## Degree of spin polarisation near the Fermi level, maximum atomic spin moment and density of states near the Fermi level of crystals of three elements

The table lists the degree of spin polarisation near the Fermi level, maximum atomic spin moment and density of states near the Fermi level of 14 crystals of three elements, calculated with r2SCAN+rVV10 in the unnamed code.

| crystal | structure | degree of spin polarisation (%) | max. spin moment of an atom (μB) | DOS within 0.2 eV of the Fermi level (states/eV per atom) |
|---|---|---|---|---|
| TmInAu2 | Heusler | 81.31 | 1.586 | 2.29 |
| Li2TmIn | Heusler | 88.42 | 1.542 | 2.22 |
| PrNi2Sb2 | I4/mmm | 67.99 | 2.363 | 1.35 |
| Fe4Co3Ni | Im-3m | 66.01 | 3.082 | 0.79 |
| Fe2PdPt5 | I4/mmm | 29.97 | 3.559 | 0.70 |
| Fe2CoPt | Immm | 60.29 | 3.036 | 0.60 |
| NiAgO2 | R-3m | 100.00 | 0.994 | 0.41 |
| BaEuSi4 | P-3m1 | 28.74 | 6.738 | 0.41 |
| CrIn2F4 | I4/mmm | 36.32 | 2.827 | 0.39 |
| MnNi4Ge3 | Im-3m | 1.55 | 3.848 | 0.39 |
| ZnCuO2 | P-4m2 | 92.01 | 0.620 | 0.38 |
| Co2Pd4Si3 | Amm2 | 43.40 | 1.114 | 0.37 |
| ZrCoH3 | Cmcm | 51.11 | 1.079 | 0.31 |
| AlFeCo2 | Heusler | 37.26 | 2.941 | 0.27 |

Of the crystals listed, BaEuSi4 has the largest maximum atomic spin moment (6.738 μB) and ZnCuO2 the smallest (0.620 μB). The table shows a tendency for the maximum atomic spin moment and the degree of spin polarisation near the Fermi level to vary in opposite directions. Contrary to this tendency, the degree of spin polarisation near the Fermi level of TmInAu2 (81.31 %) is higher than that of ZrCoH3 (51.11 %), even though the maximum atomic spin moment of TmInAu2 (1.586 μB) is larger than that of ZrCoH3 (1.079 μB).